What follows are calculated band gap, electron affinity and ionisation energy for 8 films with (110) faces. I did the calculations in GPAW at the HSE06@PBE level. The crystal structures I started from were relaxed with PBEsol.

| crystal | crystal structure | film | band gap (eV) | electron affinity (eV) | ionisation energy (eV) |
|---|---|---|---|---|---|
| GaAs(110) | zinc blende | 16.0 Å | 1.476 | 3.8 | 5.247 |
| CdGeP2(110) | I-42d | 4.0 Å | 1.922 | 4.1 | 6.048 |
| CdS(110) | zinc blende | 18.5 Å | 2.267 | 4.4 | 6.630 |
| C(110) | diamond | 22.7 Å, H-capped | 2.659 | 0.8 | 3.492 |
| AlN(110) | zinc blende | 4.6 Å | 2.831 | 3.3 | 6.105 |
| RbH(110) | rock salt | 10.5 Å | 3.085 | 0.8 | 3.856 |
| LiInSe2(110) | I-42d | 4.2 Å | 3.119 | 3.4 | 6.524 |
| CsCl(110) | CsCl type | 17.3 Å | 5.676 | 0.8 | 6.434 |

I get the largest band gap for CsCl(110) (5.676 eV) and the smallest band gap for GaAs(110) (1.476 eV). I see a general trend: a larger band gap usually comes with a smaller electron affinity.

Compare LiInSe2(110) with C(110). The band gap of LiInSe2(110) is 3.119 eV, that of C(110) 2.659 eV, but the electron affinity of LiInSe2(110), 3.4 eV, is larger than that of C(110), 0.8 eV. The electron affinity of RbH(110) is 0.8 eV and that of LiInSe2(110) is 3.4 eV, even though their band gaps are nearly equal (3.085 eV and 3.119 eV).